The table lists the ionisation energy and band gap of 17 films with (11-20) faces, all calculated with HSEsol in the unnamed plane-wave code. Before these calculations, we relax the crystal structures with PBEsol.

```
crystal,crystal structure,film,ionisation energy (eV),band gap (eV)
Mg2Zn2CdS5(11-20),R3m,5.9 Å,6.719,3.6
CuScO2(11-20),P6_3/mmc,4.8 Å,4.815,3.2
MgZn3O4(11-20),R3m,8.1 Å,6.788,3.2
GaAlN2(11-20),R3m,7.8 Å,6.427,3.1
Mg3ZnO4(11-20),R-3m,6.0 Å,5.695,3.0
Zn3Hg2S5(11-20),R3m,7.8 Å,6.502,2.4
In2TlP3(11-20),P3m1,4.2 Å,5.691,2.2
Ga2In3As2P3(11-20),R3m,8.2 Å,5.542,1.7
InAgO2(11-20),R-3m,8.2 Å,5.782,1.7
Ga5As3P2(11-20),R3m,7.9 Å,5.547,1.6
AlInSbAs(11-20),P3m1,13.0 Å,5.323,1.4
Ga4Sb2AsP(11-20),–,"8 Å, P at the surface",5.211,1.4
GaAlP2(11-20),R3m,5.8 Å,6.042,1.0
Y3AlN4(11-20),R-3m,5.0 Å,3.383,0.9
Lu2Tl5Bi3Te10(11-20),–,"11 Å, Lu at the surface",4.754,0.8
Al2TeC(11-20),R3m,5.4 Å,4.800,0.8
InAlN2(11-20),R-3m,6.2 Å,5.018,0.4
```

Of all entries, MgZn3O4(11-20) shows the highest ionisation energy (6.788 eV), while Y3AlN4(11-20) shows the lowest ionisation energy (3.383 eV). On the whole, the crystals with the higher ionisation energy also have the larger band gap. The tendency fails for GaAlP2(11-20) against CuScO2(11-20): the ionisation energy of GaAlP2(11-20) is higher (6.042 eV versus 4.815 eV), and still its band gap is smaller (1.0 eV versus 3.2 eV). Splitting the table, we find a mean ionisation energy of 6.426 eV among the 4 crystals that contain zinc and 5.257 eV among the remaining ones.